Worked example on crystals of four elements: mean nearest-neighbour distance and density

The values in the table were not taken from experiment but calculated with PBEsol in VASP: they gave the mean nearest-neighbour distance and density of 8 crystals of four elements.

| crystal | structure | mean nearest-neighbour distance (Å) | density (g/cm³) |
|---|---|---|---|
| Ti3Ta2CuRu4 | P4mm | 2.64 | 11.09 |
| EuInCdSb2 | P3m1 | 2.99 | 7.09 |
| AlGaIn2Sb4 | Amm2 | 2.71 | 5.32 |
| WSiGe2O8 | P3 | 1.71 | 3.32 |
| Mg3Zn3Cd2Te8 | Cmm2 | 2.71 | 5.00 |
| WMoSi2Ge2 | Cm | 2.61 | 9.44 |
| InB2Sb2As | Imm2 | 2.24 | 6.07 |
| LaIr3SiGe | P-6m2 | 2.59 | 13.28 |

At one end of the range stood LaIr3SiGe, with a density of 13.28 g/cm³, the highest density in the table. At the other end stood WSiGe2O8, with 3.32 g/cm³. The mean nearest-neighbour distance did not follow the density in any clear way here.